A comparison of density, minimum direct gap and lattice parameter a among crystals with the antifluorite structure

Using rSCAN calculations run in GPAW, the density, minimum direct gap and lattice parameter a were determined for 7 crystals with the antifluorite structure. The results are shown below. Unlike the other columns, the mean atomic mass does not come from the calculations. It is fixed by the formula of each crystal.

\begin{tabular}{lrrrr}
\hline
crystal & density (g/cm³) & minimum direct gap (eV) & mean atomic mass (u) & a (Å) \\
\hline
K2Te & 2.50 & 2.55 & 68.6 & 8.1759 \\
Rb2Se & 3.18 & 2.43 & 83.3 & 8.0480 \\
Rb2S & 2.88 & 2.68 & 67.7 & 7.7638 \\
Mg2Ge & 3.11 & 1.61 & 40.4 & 6.3742 \\
Na2Te & 2.97 & 2.55 & 57.9 & 7.2967 \\
Na2O & 2.47 & 2.58 & 20.7 & 5.5037 \\
Rb2Te & 3.16 & 2.39 & 99.5 & 8.5576 \\
\hline
\end{tabular}

Among all entries, the highest density is found for Rb2Se and the lowest density for Na2O, with values of 3.18 g/cm³ and 2.47 g/cm³ respectively. The minimum direct gap and the density broadly move in opposite directions. Where the minimum direct gap is larger, the density is usually lower.

The trend does not hold for every pair. For Rb2Se the minimum direct gap is 2.43 eV, larger than the 1.61 eV of Mg2Ge, but the density of Rb2Se is 3.18 g/cm³, which is higher than the 3.11 g/cm³ found for Mg2Ge. The density is not monotonic along Rb2S 2.88 g/cm³, Rb2Se 3.18 g/cm³, Rb2Te 3.16 g/cm³, even though one element is simply replaced by the next heavier member of its group.